The maximum atomic spin moment and gap between filled and empty levels of 11 point defects in crystals that contain zirconium are listed below. They were computed with VASP 6.6.1, using PBEsol.

| crystal | crystal structure | defect | max. spin moment of an atom (μB) | gap between filled and empty levels (eV) |
|---|---|---|---|---|
| Sr2ZrTiO6 | I4/m | 16.7% N | 0.49 | 0.0 |
| ZrNCl | – | Se-doped, sheet, cell of 24 atoms | 0.30 | 0.0 |
| CeZr3O8 | Amm2 | Sc-doped, cell of 24 atoms | 0.18 | 0.0 |
| Li2ZrWO6 | R3 | Nb-doped, cell of 40 atoms | 0.15 | 0.0 |
| ZrHfO4 | P-4m2 | 12.5% Bi | 0.18 | 0.1 |
| ZrHf3O8 | Amm2 | N-doped, cell of 24 atoms | 0.42 | 0.1 |
| SrSc2ZrO6 | Pmc2_1 | Sc interstitial, cell of 41 atoms | 0.36 | 0.2 |
| La2Zr2O7 | Fd-3m | Ce-doped, cell of 44 atoms | 0.92 | 0.2 |
| K2ZrSb2S6 | P-3 | S-on-Sb antisite, cell of 33 atoms | 0.17 | 0.3 |
| ZrHfTi2O8 | Cmm2 | 6.25% P | 0.30 | 0.4 |
| Zr3Si3N8 | R3 | F interstitial, cell of 29 atoms | 0.36 | 0.7 |

No clear link between the maximum atomic spin moment and the gap between filled and empty levels can be seen here. At the top of the range in maximum atomic spin moment stands Ce-doped La2Zr2O7, with 0.92 μB. At the bottom stands Nb-doped Li2ZrWO6, with 0.15 μB.